## Crystals that contain sulfur: mean nearest-neighbour distance and minimum direct gap

For 11 crystals that contain sulfur, the table gives the mean nearest-neighbour distance and minimum direct gap as calculated in CP2K at the rev-vdW-DF2 level. The mean atomic mass is not a calculated result. It follows directly from the formula.

| crystal | structure | mean atomic mass (u) | mean nearest-neighbour distance (Å) | minimum direct gap (eV) |
|---|---|---|---|---|
| Cs2AlGaS4 | C2 | 61.3 | 2.62 | 3.033 |
| W3MoS8 | P-6m2 | 75.3 | 2.41 | 1.485 |
| OsAsS | P2_1/c | 99.1 | 2.37 | 1.363 |
| TlBiS2 | R-3m | 119.4 | 2.96 | 0.295 |
| Mo2SeS3 | Pmm2 | 61.2 | 2.44 | 1.163 |
| Ba2CdS3 | Pnma | 80.5 | 2.78 | 1.981 |
| Sn2SeS3 | Pm | 68.8 | 2.65 | 0.968 |
| PtS2 | P6_3mc | 86.4 | 2.40 | 0.979 |
| YTlS2 | R-3m | 89.4 | 2.87 | 2.492 |
| FeAsS | P2_1/c | 54.3 | 2.25 | 0.876 |
| Sn2SeS | Amm2 | 87.1 | 2.69 | 0.594 |

Knowing the minimum direct gap of a crystal in this table tells little about its mean atomic mass. The minimum direct gap ranges from 0.295 eV for TlBiS2 to 3.033 eV for Cs2AlGaS4.